Using VASP 6.6.1, I obtained the effective hole mass, mean nearest-neighbour distance and formation energy of 14 crystals that contain gallium at the PBEsol level. These calculated values are listed in the table.

\begin{tabular}{lrrrr}
\hline
crystal & structure & hole mass (mₑ) & mean nearest-neighbour distance (Å) & formation energy (eV/atom) \\
\hline
AlGa2As3 & Cm & 0.1 & 2.45 & -0.3514 \\
GaIn3P4 & Amm2 & 0.1 & 2.45 & -0.2305 \\
Ga2In2AsP3 & Pmm2 & 0.1 & 2.43 & -0.2655 \\
Ga7As6P & R3m & 0.1 & 2.43 & -0.3218 \\
Ga4As3P & R3m & 0.1 & 2.41 & -0.3289 \\
YAlGa2N4 & R3m & 0.7 & 2.15 & -0.7656 \\
ScGa4In3N8 & P1 & 0.4 & 1.99 & -0.4857 \\
ScGa4InN6 & P3m1 & 0.6 & 1.97 & -0.6491 \\
Ga5InN6 & R3 & 0.4 & 1.96 & -0.5030 \\
Ga4N3F3 & C2 & 1.2 & 1.95 & -1.1792 \\
Al5Ga5C6N2 & P3m1 & 0.5 & 1.95 & -0.0665 \\
Al2GaInN4 & Cm & 0.6 & 1.93 & -0.8491 \\
Al5GaN6 & Amm2 & 0.5 & 1.90 & -1.2381 \\
Ga4SiO8 & C2/m & 3.4 & 1.83 & -2.1371 \\
\hline
\end{tabular}

Crystals with a larger effective hole mass tend to have a smaller mean nearest-neighbour distance, although the trend is not strict. An exception is YAlGa2N4: its effective hole mass of 0.7 mₑ is larger than that of Al5Ga5C6N2 (0.5 mₑ), but its mean nearest-neighbour distance is larger, 2.15 Å compared with 1.95 Å. A further exception is found for Ga4N3F3 and Al5GaN6: Ga4N3F3 has the larger effective hole mass (1.2 mₑ against 0.5 mₑ), yet its mean nearest-neighbour distance of 1.95 Å is larger than the 1.90 Å of Al5GaN6.